# Crystals of space group P4mm and their calculated density of states near the Fermi level and degree of spin polarisation near the Fermi level

For this part of the work we calculated the density of states near the Fermi level and degree of spin polarisation near the Fermi level of 12 crystals of space group P4mm, using PBE as implemented in FLEUR, and the results are collected in the table below. We took the crystal structures as relaxed earlier with PBEsol. The mean atomic mass depends only on the formula, so it is not an outcome of the calculations.

| crystal | DOS within 0.2 eV of the Fermi level (states/eV per atom) | degree of spin polarisation (%) | mean atomic mass (u) |
|---|---|---|---|
| ZnCo3Au3Pd | 0.98 | 72.08 | 117.44 |
| ZnCo3PdPt3 | 0.97 | 63.26 | 116.73 |
| FeCo2Ni2Pt3 | 1.22 | 56.27 | 109.54 |
| Co3Ni3Pt2 | 1.13 | 59.34 | 92.88 |
| MnFe6PdPt2 | 0.85 | 12.35 | 88.66 |
| Mn3Ru3Sn2 | 0.99 | 11.66 | 88.18 |
| Mn2Cu2BiAs | 0.57 | 35.79 | 86.81 |
| Fe3CoNiPt | 0.92 | 62.55 | 80.04 |
| Mn3Fe3Sn2 | 0.67 | 16.21 | 71.22 |
| CoNiCu2 | 0.70 | 53.57 | 61.18 |
| Mn3GaCo3Ge | 0.82 | 7.00 | 60.50 |
| MnFeCo3Ni3 | 1.17 | 3.48 | 57.96 |

Of all the entries, ZnCo3Au3Pd shows the highest degree of spin polarisation near the Fermi level, namely 72.08 %, and MnFeCo3Ni3 the lowest, namely 3.48 %. In most cases, the crystals whose mean atomic mass is higher are also those whose degree of spin polarisation near the Fermi level is higher. Against this trend, Mn3Ru3Sn2 combines a higher mean atomic mass than CoNiCu2 (88.18 u versus 61.18 u) with a degree of spin polarisation near the Fermi level that is lower (11.66 % versus 53.57 %).